Calculations with LAK, run in VASP, gave the net spin moments per atom of 7 crystals of three elements, which are listed in the table. The calculations started from crystal structures that had been relaxed with r2SCAN. No calculation was needed for the mean atomic mass, which followed from the formula.

| crystal | net moment per atom (μB) | mean atomic mass (u) |
|---|---|---|
| MnSiN2 (Pna2_1) | 0.0 | 27.8 |
| Ti2Al5Ag (Amm2) | 0.1 | 42.3 |
| VWO5 (Pmn2_1) | 0.1 | 45.0 |
| HfVO4 (P-42_1m) | 0.2 | 48.9 |
| Co4Ni5Cu3 (Pmm2) | 0.9 | 60.0 |
| Hf4CrN5 (I4/m) | 0.3 | 83.6 |
| VPt4Ge (P-6m2) | 0.3 | 150.6 |

On the whole, the mean atomic mass was higher where the net spin moment per atom was larger, although the tendency was not strict. Against this tendency, Co4Ni5Cu3 had a larger net spin moment per atom than VPt4Ge (0.9 μB against 0.3 μB) but a mean atomic mass that was lower (60.0 u against 150.6 u). The largest net spin moment per atom in the table was found for Co4Ni5Cu3 (0.9 μB), the smallest net spin moment per atom for MnSiN2 (0.0 μB).